The table below lists the density of states near the Fermi level, net spin moment per atom and degree of spin polarisation near the Fermi level of 6 crystals of the Cu3Au type, all calculated with PBE in PySCF. Before these calculations, the crystal structures had been relaxed with PBEsol.

\begin{tabular}{lrrr}
\hline
crystal & DOS within 0.2 eV of the Fermi level (states/eV per atom) & net moment per atom (μB) & degree of spin polarisation (\%) \\
\hline
GdPt3 & 0.66 & 1.8 & 2.24 \\
MnPt3 & 0.75 & 1.1 & 25.09 \\
Co3Ir & 1.43 & 1.3 & 28.50 \\
GaFe3 & 0.43 & 1.7 & 35.02 \\
Fe3Si & 0.66 & 1.6 & 62.13 \\
MnNi3 & 0.89 & 1.2 & 5.31 \\
\hline
\end{tabular}

The highest density of states near the Fermi level belongs to Co3Ir, at 1.43 states/eV per atom. At the other end sits GaFe3, whose density of states near the Fermi level of 0.43 states/eV per atom is the lowest in the table. Next, compare density of states near the Fermi level and net spin moment per atom. In this table, a higher density of states near the Fermi level usually goes along with a smaller net spin moment per atom. Looking closely, Co3Ir and MnPt3 do not fit the pattern. The density of states near the Fermi level is 1.43 states/eV per atom for Co3Ir and 0.75 states/eV per atom for MnPt3, while the net spin moment per atom is 1.3 μB for Co3Ir and 1.1 μB for MnPt3, so the net spin moment per atom of Co3Ir is larger.